# Comparison of crystals that contain zinc by minimum direct gaps

For 10 crystals that contain zinc, the table gives the minimum direct gaps. These are calculated values, obtained with Hartree-Fock in VASP. The crystal structures were relaxed beforehand with r2SCAN, a different method from the one used for the values here. The mean atomic mass column is derived from the formula and is not a computed property.

| crystal | structure | mean atomic mass (u) | minimum direct gap (eV) |
|---|---|---|---|
| ZnCdTe2 | P3m1 | 108.25 | 7.5 |
| ZnCdTeSe | Pmm2 | 96.09 | 7.3 |
| Zn3BeTe4 | P-43m | 89.44 | 8.1 |
| MgZnTe2 | P3m1 | 86.22 | 8.1 |
| ZnBeTe2 | P3m1 | 82.40 | 8.6 |
| Zn2CdSe3 | Imm2 | 80.01 | 8.3 |
| Zn2CdS3 | Imm2 | 56.56 | 9.4 |
| ZnS | zinc blende | 48.72 | 10.3 |
| Zn3CdO4 | R-3m | 46.57 | 10.8 |
| ZnSnO3 | R3c | 46.42 | 12.2 |

The largest minimum direct gap in the table belongs to ZnSnO3, at 12.2 eV. At the other end, ZnCdTeSe has the smallest minimum direct gap, at 7.3 eV. By and large, the minimum direct gap and the mean atomic mass move in opposite directions here: where the minimum direct gap is larger, the mean atomic mass is usually lower.

There are exceptions, ZnCdTe2 among them. Its minimum direct gap (7.5 eV) is larger than that of ZnCdTeSe (7.3 eV), while its mean atomic mass (108.25 u) is higher than that of ZnCdTeSe (96.09 u). If you separate out the 5 crystals that contain tellurium, their mean minimum direct gap comes to 7.9 eV. The remaining crystals have a mean of 10.2 eV.